This table gives the effective electron mass, band gap and effective hole mass of 10 crystals that contain bromine. The values come from GLLB-SC calculations run in GPAW. The crystal structures had been relaxed with r2SCAN before these calculations. Unlike the other columns, the mean atomic mass is fixed by the formula.

```
crystal           structure  mean atomic mass (u)  electron mass (mₑ)  band gap (eV)  hole mass (mₑ)
LiBr              rock salt                  43.4                0.37           8.42             1.0
CuBr            zinc blende                  71.7                0.21           2.14             0.6
K2TeBr6               Fm-3m                  76.1                0.44           3.06             1.6
CsPbBrCl2            P4/mmm                  98.2                0.26           3.10             0.2
RbPbBr3    cubic perovskite                 106.5                0.25           2.92             0.2
PbBrCl                 Cmmm                 107.5                0.38           4.45             1.1
CsPbIBr2             P4/mmm                 125.4                0.21           2.58             0.2
CsPbI2Br             P4/mmm                 134.8                0.20           2.49             0.2
AuBr               I4_1/amd                 138.4                0.81           3.44             0.6
TlBr                   Cmcm                 142.1                0.32           3.80             0.5
```

The band gap mostly rises with the effective electron mass. Crystals with a larger effective electron mass usually show a larger band gap. K2TeBr6 and TlBr form an exception. The effective electron mass of K2TeBr6 is 0.44 mₑ, against 0.32 mₑ for TlBr. The band gap of K2TeBr6 is 3.06 eV, which is smaller than the 3.80 eV of TlBr. Not every crystal listed here is known to be synthesizable. Some exist only as calculated structures.